Calculations with PET-OMat-S in UPET supply the surface energy and mean nearest-neighbour distance of the 14 films that contain yttrium gathered in the following table.

```
crystal           crystal structure    film  surface energy (J/m²)  mean nearest-neighbour distance (Å)
YRu2Si2(100)                 I4/mmm   6.2 Å                  2.169                               2.5092
YTiSi(100)                   P4/nmm  10.1 Å                  1.507                               2.7387
YMnAl(100)                   P4/nmm   4.2 Å                  1.269                               2.4191
Y2O3(0001)                     R-3c   5.0 Å                  1.231                               2.1143
Y5Ru2(001)                     C2/c   7.1 Å                  1.127                               2.6910
Y2Ni2BiSb(11-20)                R3m   4.5 Å                  1.038                               2.5673
YScPb(100)                   I4/mmm   6.7 Å                  1.021                               3.1256
YSc2N3(110)                  I4/mmm   6.9 Å                  0.982                               2.2261
YScN2(110)                   P4/mmm  11.7 Å                  0.938                               2.2776
Y2Si2O7(110)                   C2/m  10.8 Å                  0.920                               1.7487
YBi(110)                  rock salt   8.8 Å                  0.868                               3.1168
YSc2AlInN5(010)                Imm2   9.2 Å                  0.807                               2.1892
YCdPt(110)                     I4mm   5.2 Å                  0.787                               2.8189
YSb(001)                  rock salt  18.4 Å                  0.517                               3.0729
```

Of the crystals listed, YRu2Si2(100) has the highest surface energy, 2.169 J/m², and YSb(001) the lowest, 0.517 J/m². Here the mean nearest-neighbour distance and the surface energy appear to vary independently of each other. On average, the surface energy is 1.532 J/m² for the 3 crystals that contain silicon, against 0.962 J/m² for the rest.